Below are the gap between filled and empty levels and maximum shift of a host atom of 10 tin interstitials. They were calculated with VASP, using PBE.

| crystal | crystal structure | defect | gap between filled and empty levels (eV) | max. shift of a host atom (Å) |
|---|---|---|---|---|
| Si5SnC6 | P3m1 | Sn interstitial, cell of 37 atoms | 0.423 | 1.50 |
| Si4Ge5Sn2C | Cm | Sn interstitial, cell of 25 atoms | 0.079 | 1.55 |
| Si4SnC5 | I-4m2 | Sn interstitial, cell of 51 atoms | 0.051 | 1.57 |
| Si3Sn | P3m1 | Sn interstitial, cell of 37 atoms | 0.000 | 3.02 |
| Sn2SeS3 | Ima2 | Sn interstitial, cell of 25 atoms | 0.000 | 0.14 |
| ZnCdSnO4 | Pmma | Sn interstitial, cell of 29 atoms | 0.000 | 1.40 |
| Pd3Sn | Cu3Au type | Sn interstitial, cell of 33 atoms | 0.000 | 0.66 |
| Si4Sn | Cm | Sn interstitial, cell of 31 atoms | 0.000 | 2.55 |
| Si4Ge3Sn | R3m | Sn interstitial, cell of 33 atoms | 0.000 | 2.13 |
| Cs2SnI6 | Fm-3m | Sn interstitial, cell of 37 atoms | 0.000 | 0.66 |

No clear relation between gap between filled and empty levels and maximum shift of a host atom was seen in this table. The mean maximum shift of a host atom was 2.05 Å for the 6 crystals that contain silicon, and 0.71 Å for the rest. At 3.02 Å, the Sn interstitial in Si3Sn showed the largest maximum shift of a host atom of the table. The Sn interstitial in Sn2SeS3 showed the smallest maximum shift of a host atom, at 0.14 Å.